For 15 films that contain phosphorus, minimum direct gap, electron affinity and ionisation energy were computed at the PBE level with VASP 6.6.1, as listed below. All geometries come from a prior relaxation with PBEsol.

| crystal | crystal structure | film | minimum direct gap (eV) | electron affinity (eV) | ionisation energy (eV) |
|---|---|---|---|---|---|
| Ge2PNO(010) | Cc | 12.4 Å | 1.373 | 4.3 | 5.643 |
| Mg3P2(11-20) | P-3m1 | 6.2 Å | 0.689 | 3.9 | 4.630 |
| ZnSiP2(11-20) | P3m1 | 7.5 Å | 0.980 | 4.7 | 5.158 |
| Al2GaP3(11-20) | P3m1 | 3.9 Å | 2.223 | 3.8 | 5.866 |
| SbPO4(010) | P2_1/m | 18.2 Å | 3.787 | 3.1 | 6.753 |
| GaP(110) | zinc blende | 17.3 Å | 1.717 | 4.2 | 5.283 |
| AlInP2(11-20) | R3m | 10.0 Å | 1.475 | 4.4 | 5.446 |
| AlIn2P3(11-20) | P3m1 | 8.1 Å | 1.655 | 4.0 | 5.420 |
| GaInP2(110) | Pmn2_1 | 10.7 Å | 1.348 | 3.5 | 4.674 |
| Al2Ga3P4N(11-20) | R3m | 5.6 Å | 0.610 | 4.8 | 5.391 |
| ZnGeP2(110) | I-42d | 5.8 Å | 0.391 | 5.2 | 5.354 |
| Al5InP6(010) | Cm | 11.7 Å | 1.647 | 4.4 | 5.664 |
| Al3AsP2(11-20) | P3m1 | 3.9 Å | 2.266 | 3.8 | 5.879 |
| In2PN(11-20) | R3m | 7.6 Å | 0.731 | 4.5 | 5.127 |
| InP(110) | zinc blende | 22.9 Å | 0.951 | 4.2 | 5.157 |

Crystals with a higher ionisation energy mostly have a larger minimum direct gap as well. Counterexample: Al2Ga3P4N(11-20), ionisation energy 5.391 eV, minimum direct gap 0.610 eV, against GaInP2(110), ionisation energy 4.674 eV, minimum direct gap 1.348 eV. The ionisation energy is higher for Al2Ga3P4N(11-20), the minimum direct gap smaller.